We calculate the Fermi velocity, net spin moment per atom and mean nearest-neighbour distance of 13 crystals of space group Cmmm with PBEsol, using VASP 6.6.1, and collect the results in the table below.

| crystal | mean Fermi velocity (×10⁵ m/s) | net moment per atom (μB) | mean nearest-neighbour distance (Å) |
|---|---|---|---|
| MnCo | 2.6 | 1.6 | 2.40 |
| Fe3Co | 3.2 | 2.2 | 2.41 |
| CoRh3 | 3.1 | 0.6 | 2.53 |
| Ni3Pt | 2.4 | 0.5 | 2.54 |
| NbMn | 3.8 | 0.3 | 2.55 |
| Ni3Ag | 2.2 | 0.4 | 2.56 |
| Fe3Pd | 2.5 | 2.1 | 2.59 |
| NbFe | 4.9 | 0.8 | 2.59 |
| Ni2PdPt | 2.6 | 0.5 | 2.60 |
| CoAg3 | 4.1 | 0.4 | 2.64 |
| Fe2PdPt | 4.4 | 1.6 | 2.65 |
| FePd3 | 3.1 | 1.0 | 2.70 |
| MnAg3 | 5.2 | 1.0 | 2.83 |

Of all entries, Fe3Co shows the largest net spin moment per atom (2.2 μB) and NbMn the smallest (0.3 μB). In this table the Fermi velocity does not follow the net spin moment per atom in any clear way.